**Computed change in volume per atom and distance to the site's neighbours of point defects in crystals that contain tin**

The table below lists 7 point defects in crystals that contain tin with their change in volume per atom and distance to the site's neighbours, all calculated with MACE-MPA-0 in MACE.

| crystal | crystal structure | defect | change in volume (%) | mean distance to neighbours (Å) |
|---|---|---|---|---|
| Cu2ZnSnSe4 | I-4 | Hg-doped, cell of 32 atoms | 2.588 | 2.6863 |
| Ti2Sn | P6_3/mmc | 25% Sb | -0.492 | 2.9227 |
| Cu3Au3Sn5Bi | P3m1 | 16.7% Ag | 0.033 | 2.9052 |
| NaSn5 | P-42_1m | W-doped, cell of 24 atoms | -3.259 | 3.6547 |
| Si2Ge3Sn | Cm | 8.33% P | -0.970 | 2.4614 |
| Ti3Sn | P6_3/mmc | Cd-doped, cell of 24 atoms | -0.159 | 2.9468 |
| SnO2 | P4_2/mnm | Al-doped, cell of 24 atoms | -3.695 | 1.9603 |

The change in volume per atom does not follow the distance to the site's neighbours in any obvious way here. Of all the crystals listed, W-doped NaSn5 has the largest distance to the site's neighbours at 3.6547 Å, while Al-doped SnO2 has the smallest at 1.9603 Å.